The electron affinity and minimum direct gap of films with (110) faces

Each row of the table is one of 10 films with (110) faces. The electron affinity and minimum direct gap are given for each. The calculations used WC and were run in SIESTA. A note on structures. These were relaxed with PBEsol before the calculations here.

```
crystal        crystal structure              film  electron affinity (eV)  minimum direct gap (eV)
ZrHfO4(110)               I4_1/a             5.4 Å                     2.3                     2.85
Mg3Zn2O5(110)             I4/mmm             4.2 Å                     2.6                     2.56
Sc2Si2O7(110)               C2/m            10.1 Å                     3.0                     4.25
Sc3In2N5(110)               C2/m             9.1 Å                     3.0                     0.75
SiC(110)             zinc blende   9.2 Å, H-capped                     3.2                     1.95
SiGe(110)            zinc blende   9.8 Å, H-capped                     3.4                     1.07
Ge3Sn(110)                  C2/m  11.9 Å, H-capped                     3.9                     0.47
TiPdSi(110)         half-Heusler             4.1 Å                     3.9                     0.34
HgSe(110)            zinc blende             8.8 Å                     4.6                     0.78
In2PN(110)                Pmc2_1            16.6 Å                     4.6                     0.49
```

A rough rule holds in this set. A larger electron affinity tends to come with a smaller minimum direct gap. Treat it as a tendency only. The trend does not hold for every pair. Compare SiGe(110) with Sc3In2N5(110). The electron affinity of SiGe(110) is 3.4 eV, that of Sc3In2N5(110) is 3.0 eV. But the minimum direct gap of SiGe(110) is larger, at 1.07 eV against 0.75 eV. The mean minimum direct gap is 3.22 eV for the 3 crystals that contain oxygen. It is 0.84 eV for the others in the table. Which crystal has the largest minimum direct gap? It is Sc2Si2O7(110), at 4.25 eV. The smallest belongs to TiPdSi(110), at 0.34 eV.